Calculated mean nearest-neighbour distance and surface energy of films with (100) faces

For 9 films with (100) faces, the mean nearest-neighbour distance and surface energy were calculated with SevenNet-0 using SevenNet, and the results are collected below.

| crystal | crystal structure | film | mean nearest-neighbour distance (Å) | surface energy (J/m²) |
|---|---|---|---|---|
| Na5Br4Cl(100) | I4/mmm | 8.4 Å | 2.8659 | 0.270 |
| MgZnF4(100) | Cmmm | 16.8 Å | 2.0088 | 0.452 |
| Y3Al2(100) | P4_2/mnm | 8.2 Å | 2.9890 | 0.889 |
| HfO2(100) | P4_2/nmc | 3.6 Å | 2.0088 | 0.890 |
| AlCu3(100) | Pmmn | 8.5 Å | 2.5615 | 1.163 |
| FeS2(100) | Pnnm | 6.6 Å | 2.1277 | 1.688 |
| MgZnO2(100) | Pmmn | 9.0 Å | 2.0500 | 1.726 |
| FeCo(100) | Cmmm | 7.0 Å | 2.4550 | 2.637 |
| NbMo(100) | Cmmm | 4.8 Å | 2.7097 | 2.888 |

Within these crystals, the mean nearest-neighbour distance gives little guide to the surface energy. NbMo(100) has the highest surface energy (2.888 J/m²) and Na5Br4Cl(100) the lowest surface energy (0.270 J/m²).